# Values of densities of states near the Fermi level across crystals that contain silicon

The table lists the densities of states near the Fermi level of 10 crystals that contain silicon, calculated with PBE in FLEUR. The structures used here were obtained from an earlier relaxation with PBEsol. The mean atomic mass requires no calculation, as the formula determines it.

```
crystal	DOS within 0.2 eV of the Fermi level (states/eV per atom)	mean atomic mass (u)
CoNi2PtSi2Ge2 (Pm)	0.29	72
NiSi2 (CdI2 type)	0.29	38
NiPdSiGe (Pm)	0.26	66
Si3Ge2Sn (P3m1)	0.09	58
MgScPtSi (P6_3mc)	0.29	73
TiTaSiGe (Pm)	0.54	82
NbV2WSi4 (Pmm2)	0.57	61
PdPtSi (P-62m)	0.18	110
V3NiSi4 (R3)	0.69	40
ZrHfSi2 (Pmmn)	0.42	81
```

The density of states near the Fermi level spans from 0.09 states/eV per atom for Si3Ge2Sn to 0.69 states/eV per atom for V3NiSi4. Knowing the mean atomic mass of a crystal in this table says little about its density of states near the Fermi level. Calculations of this kind do not establish whether all of these crystals can be synthesised, and some exist only on paper.